This table contains 11 crystals that contain bromine together with their mean nearest-neighbour distance, maximum atomic spin moment and band gap, each calculated with rev-vdW-DF2 as implemented in VASP 6.6.1.

```
crystal    structure  mean nearest-neighbour distance (Å)  max. spin moment of an atom (μB)  band gap (eV)
VNiBr2N2       P-6m2                                2.084                             1.172           0.00
NiBrF            R3m                                2.261                             1.466           0.41
Fe2PBr          P4mm                                2.342                             2.119           0.00
Cu2ReBr6         R-3                                2.392                             2.159           0.23
CoBr2           C2/m                                2.544                             2.246           0.00
CoNiBr4         C2/m                                2.536                             2.370           0.00
Cr2SeBr2O       Pmm2                                2.315                             3.072           0.00
Mn2AsBr          R3m                                2.475                             3.187           0.00
TiMnS2Br2       Pmm2                                2.472                             3.663           0.00
MnIrBr6         C2/c                                2.477                             3.781           0.00
MnZnBr4         P2/m                                2.648                             4.385           1.28
```

The largest mean nearest-neighbour distance in the table is found for MnZnBr4, with 2.648 Å. The smallest mean nearest-neighbour distance is that of VNiBr2N2, with 2.084 Å. For most pairs of crystals in the table, the one with the larger maximum atomic spin moment also has the larger mean nearest-neighbour distance.

An exception is TiMnS2Br2: its maximum atomic spin moment is larger than that of CoBr2 (3.663 μB against 2.246 μB), yet its mean nearest-neighbour distance is smaller (2.472 Å against 2.544 Å). Likewise, the maximum atomic spin moment of Cr2SeBr2O (3.072 μB) is larger than that of Cu2ReBr6 (2.159 μB), while the mean nearest-neighbour distance of Cr2SeBr2O (2.315 Å) is smaller than that of Cu2ReBr6 (2.392 Å).